The table lists the mean nearest-neighbour distance, minimum direct gap, formation energy and effective electron mass of 7 crystals that contain barium, calculated with r2SCAN in VASP. It should be kept in mind that such calculations do not show whether every crystal listed can be made. Some have so far been described only on paper.

| crystal | mean nearest-neighbour distance (Å) | minimum direct gap (eV) | formation energy (eV/atom) | electron mass (mₑ) |
|---|---|---|---|---|
| Ba2YInSe5 (Cmc2_1) | 2.8124 | 1.6 | -1.933 | 0.3 |
| Ba2Li2CS (P-6m2) | 2.6101 | 0.9 | -0.544 | 0.4 |
| BaMgI2F2 (Cm) | 2.4141 | 3.1 | -2.838 | 0.9 |
| BaZrO3 (I4/mcm) | 2.2673 | 3.7 | -3.652 | 0.5 |
| Ba3WO6 (R-3) | 2.1520 | 3.4 | -2.909 | 1.0 |
| BaSrZrGeO6 (F-43m) | 2.1187 | 4.7 | -3.079 | 1.0 |
| BaZrTi2O7 (Imma) | 2.0203 | 2.9 | -3.355 | 0.9 |

With 2.8124 Å, Ba2YInSe5 shows the largest mean nearest-neighbour distance of the crystals listed, whereas BaZrTi2O7 shows the smallest mean nearest-neighbour distance, 2.0203 Å. A larger effective electron mass generally goes with a smaller mean nearest-neighbour distance in this set. Comparing Ba3WO6 with BaZrTi2O7 gives a counterexample. The effective electron mass of Ba3WO6 (1.0 mₑ) exceeds that of BaZrTi2O7 (0.9 mₑ), while the mean nearest-neighbour distance of Ba3WO6 (2.1520 Å) is larger than that of BaZrTi2O7 (2.0203 Å).